Table of maximum shift of a host atom, defect formation energy and outward shift of the neighbours for point defects in crystals that contain tin

This table gives maximum shift of a host atom, defect formation energy and outward shift of the neighbours for 15 point defects in crystals that contain tin. They were computed in MACE 0.3.16 at the MACE-MPA-0+D3(BJ) level.

```
crystal,crystal structure,defect,max. shift of a host atom (Å),defect formation energy (eV),mean outward shift of neighbours (Å)
Ge2SnO6,C2,"O vacancy (site 3 of 3), cell of 35 atoms",0.297,3.68,-0.23
HfSnO4,Cmmm,"O vacancy (next to 2 Hf and 1 Sn), +3% biaxial strain in the (001) plane, cell of 23 atoms",0.751,5.21,-0.14
CdSnAs2,I-42d,"Cd vacancy, cell of 31 atoms",0.402,0.98,-0.38
Sn2I3Br,P3m1,"Sn vacancy (next to 6 I), cell of 23 atoms",0.160,2.01,-0.05
Sn2SeS3,P-3m1,"Se-on-Sn antisite (next to 4 S and 2 Se), cell of 36 atoms",0.065,2.03,-0.05
Hf2CoAuSn2,R3m,"Hf vacancy (10-fold site), cell of 23 atoms",0.233,3.11,-0.06
MgSn5O6,Cm,"O vacancy (site 2 of 3), cell of 35 atoms",0.554,3.94,0.17
MgSnP2,I-42d,"P vacancy, cell of 31 atoms",0.430,1.38,-0.18
Zn2GeSnO6,R3,"Zn-on-Ge antisite, cell of 40 atoms",0.169,3.10,0.12
Sn4Se3S5,Cm,"S-on-Se antisite (site 2 of 2), cell of 24 atoms",0.028,-0.22,-0.01
Si5SnC6,P3m1,"C-on-Si antisite (site 3 of 5), cell of 48 atoms",0.214,4.52,-0.20
GeSnO4,Pmn2_1,"Sn-on-Ge antisite, cell of 24 atoms",0.120,-0.11,0.11
Si2Ge3SnN8,Pm,"N vacancy (site 4 of 8), cell of 27 atoms",0.405,3.35,-0.10
MgCdSn2O6,R3,"Cd-on-Sn antisite (site 2 of 2), cell of 40 atoms",0.206,4.71,0.14
HfSn3O8,Cmmm,"Sn vacancy (site 1 of 2), cell of 23 atoms",0.489,12.18,0.11
```

At 0.17 Å, the outward shift of the neighbours of the O vacancy in MgSn5O6 is the largest in the table. The smallest is that of the Cd vacancy in CdSnAs2, at -0.38 Å. The maximum shift of a host atom and the outward shift of the neighbours show no clear relation in this table. The mean outward shift of the neighbours is 0.04 Å for the 7 crystals that contain oxygen and -0.13 Å for the others.

Defect energies are for neutral defects, with atoms exchanged with the pure elements.